For 12 crystals that contain lutetium, we calculated the effective electron mass, volume per atom and band gap with PBE as implemented in VASP 6.6.1.

| crystal | structure | electron mass (mₑ) | volume per atom (Å³) | band gap (eV) |
|---|---|---|---|---|
| Lu2Ge2O5 | P-3m1 | 0.409 | 15.21 | 0.788 |
| LuAlSe3 | C2/m | 0.528 | 24.54 | 1.246 |
| LuIn3O6 | Cm | 0.215 | 13.85 | 1.466 |
| LaLuS3 | P3m1 | 0.592 | 24.50 | 2.075 |
| KLuS2 | R-3m | 0.535 | 25.17 | 2.348 |
| LaLuSc2O6 | P4/mmm | 0.677 | 13.14 | 2.731 |
| LaLuSc2O6 | P-3m1 | 0.967 | 14.37 | 3.111 |
| LuScGe2O7 | C2 | 0.459 | 13.24 | 3.979 |
| Lu2SiGeO7 | Pm | 0.462 | 12.90 | 3.997 |
| LiLuO2 | R-3m | 0.782 | 11.86 | 4.201 |
| LuY3O6 | R3 | 0.464 | 14.46 | 4.429 |
| LuScAl2O6 | R3 | 3.303 | 10.66 | 4.705 |

- Across the table, the band gap spans from 0.788 eV for Lu2Ge2O5 up to 4.705 eV for LuScAl2O6.
- On the whole, the volume per atom and the band gap move in opposite directions, with a larger volume per atom mostly matching a smaller band gap.
- A departure from this pattern appears for LuY3O6 and LaLuSc2O6 (P4/mmm). The volume per atom is larger for LuY3O6 (14.46 Å³) than for LaLuSc2O6 (P4/mmm) (13.14 Å³), yet the band gap is larger for LuY3O6 (4.429 eV) than for LaLuSc2O6 (P4/mmm) (2.731 eV).
- Separating the 9 crystals that contain oxygen from the rest gives mean band gap values of 3.267 eV and 1.890 eV, respectively.

Band gaps calculated with PBE are usually smaller than measured ones.